The table below lists the formation energy and mean nearest-neighbour distance of 7 crystals of four elements, as calculated with r2SCAN in the unnamed code. The mean atomic mass is determined by the formula alone and does not come from the calculations.

```json
[
  {"crystal": "LaYAl2O6 (Imm2)", "formation energy (eV/atom)": -3.60, "mean nearest-neighbour distance (Å)": 1.98, "mean atomic mass (u)": 37.78},
  {"crystal": "HfVSn2O8 (Immm)", "formation energy (eV/atom)": -2.49, "mean nearest-neighbour distance (Å)": 1.99, "mean atomic mass (u)": 49.57},
  {"crystal": "RuPbBi2O6 (Pmm2)", "formation energy (eV/atom)": -0.96, "mean nearest-neighbour distance (Å)": 2.06, "mean atomic mass (u)": 82.22},
  {"crystal": "Ni3Pd2Ir3Si8 (Cm)", "formation energy (eV/atom)": -0.60, "mean nearest-neighbour distance (Å)": 2.35, "mean atomic mass (u)": 74.39},
  {"crystal": "ScAlIn4As6 (P3m1)", "formation energy (eV/atom)": -0.53, "mean nearest-neighbour distance (Å)": 2.59, "mean atomic mass (u)": 81.73},
  {"crystal": "CdPb2Te2Se (I4/mmm)", "formation energy (eV/atom)": -0.49, "mean nearest-neighbour distance (Å)": 2.86, "mean atomic mass (u)": 143.50},
  {"crystal": "GeSb2Te2S2 (Imm2)", "formation energy (eV/atom)": -0.07, "mean nearest-neighbour distance (Å)": 2.61, "mean atomic mass (u)": 90.78}
]
```

In this set, the formation energy is highest for GeSb2Te2S2 and lowest for LaYAl2O6, with values of -0.07 eV/atom and -3.60 eV/atom. As a rule, the crystals with the larger mean nearest-neighbour distance are also those with the higher formation energy. CdPb2Te2Se and GeSb2Te2S2 run against this tendency. Although CdPb2Te2Se has the larger mean nearest-neighbour distance (2.86 Å, compared with 2.61 Å for GeSb2Te2S2), its formation energy of -0.49 eV/atom is lower than the -0.07 eV/atom of GeSb2Te2S2. For the 3 crystals that contain oxygen, the mean formation energy is -2.35 eV/atom. For the remaining crystals it is -0.42 eV/atom.